Crystals that contain zinc: density and product of resistivity and mean free path

This data set lists the density and product of resistivity and mean free path of 9 crystals that contain zinc. All values were calculated with r2SCAN in the unnamed code.

| crystal | density (g/cm³) | resistivity × mean free path (×10⁻¹⁶ Ω m²) |
|---|---|---|
| BaZn (CsCl type) | 5.0 | 13.6 |
| BaZnSi (P6_3/mmc) | 4.7 | 57.0 |
| Ba3ZnO (Pm-3m) | 5.0 | 18.1 |
| Sr3ZnO (Pm-3m) | 4.2 | 19.7 |
| Ti3Zn2W (P4/mmm) | 8.1 | 14.0 |
| ZnIn2 (fluorite) | 7.0 | 9.4 |
| Ca3ZnO (Pm-3m) | 3.0 | 16.5 |
| Zn2Au (antifluorite) | 10.0 | 8.3 |
| LaZnAl (P-6m2) | 5.3 | 15.2 |

In most cases, the entries with a higher density are those with a smaller product of resistivity and mean free path. One counter-example is BaZnSi, whose density of 4.7 g/cm³ is higher than the 3.0 g/cm³ of Ca3ZnO. Even so, its product of resistivity and mean free path is larger, at 57.0 ×10⁻¹⁶ Ω m² compared with 16.5 ×10⁻¹⁶ Ω m². The largest product of resistivity and mean free path in the table belongs to BaZnSi (57.0 ×10⁻¹⁶ Ω m²), and the smallest to Zn2Au (8.3 ×10⁻¹⁶ Ω m²). Of the crystals in the table, 3 contain barium. Their mean product of resistivity and mean free path is 29.6 ×10⁻¹⁶ Ω m², whereas the others average 13.8 ×10⁻¹⁶ Ω m².